## The mean nearest-neighbour distance and density of crystals of space group Cm that contain oxygen, calculated

Calculated values of mean nearest-neighbour distance and density follow for 8 crystals of space group Cm that contain oxygen. Method: PET-OMat-S. Program: UPET 0.3.1. The mean atomic mass comes from the formula, not from the calculations.

```
crystal          mean atomic mass (u)  mean nearest-neighbour distance (Å)  density (g/cm³)
HfSnS3O                            68                               2.2558            5.290
TaNb2CO2                           68                               2.2350            9.918
Mg3MnZnCdO6                        33                               2.0181            4.182
Ta3NbO10                           57                               1.9489            6.640
Li4Nb3Mn3Te2O16                    35                               1.9652            4.558
NbVO5                              32                               1.7956            3.852
ZnCdSn2O4                          60                               2.0631            5.359
HfTiV2O8                           38                               1.8951            5.119
```

A higher density tends to go with a higher mean atomic mass, though not in every case. One exception: Ta3NbO10 has a higher density than HfSnS3O, 6.640 g/cm³ against 5.290 g/cm³, but a lower mean atomic mass, 57 u against 68 u. Why is HfSnS3O less dense than Ta3NbO10 when its atoms are heavier? They take up more room, at 21.42 Å³ per atom against 14.21 Å³. Density is mean atomic mass over volume per atom, and here the volume wins.